Band gap, density and Fermi velocity of crystals that contain indium, calculated values

For this sheet I ran r2SCAN calculations in VASP on 8 crystals that contain indium. The table gives the resulting band gap, density and Fermi velocity. I did not calculate the mean atomic mass. It is fixed by the chemical formula alone.

```
crystal     structure  band gap (eV)  density (g/cm³)  mean atomic mass (u)  mean Fermi velocity (×10⁵ m/s)
MgInGe   half-Heusler            0.0              4.8                    71                           7.903
Li2InCd         F-43m            0.0              5.3                    60                          11.331
InBSbP           P3m1            0.0              5.6                    70                           7.722
Cr2In          I4/mmm            0.0              8.5                    73                           3.379
InCu        CsCl type            0.0              8.7                    89                          10.880
InAg             P3m1            0.0              8.7                   111                           9.958
InAuSn   half-Heusler            0.0              9.8                   144                          11.459
InTlPt   half-Heusler            0.0             12.3                   171                           9.320
```

In this table InTlPt has the highest density, 12.3 g/cm³, and MgInGe the lowest, 4.8 g/cm³. In most cases, the crystal with the higher density also has the higher mean atomic mass.

Not every pair follows this. For Li2InCd the density is 5.3 g/cm³ and for MgInGe it is 4.8 g/cm³, so Li2InCd has the higher density, yet the mean atomic mass of Li2InCd, 60 u, is lower than that of MgInGe, 71 u. Density is mean atomic mass over volume per atom. The mean mass is higher for MgInGe, but its volume per atom of 24.2 Å³ exceeds the 18.9 Å³ of Li2InCd by enough to make MgInGe less dense.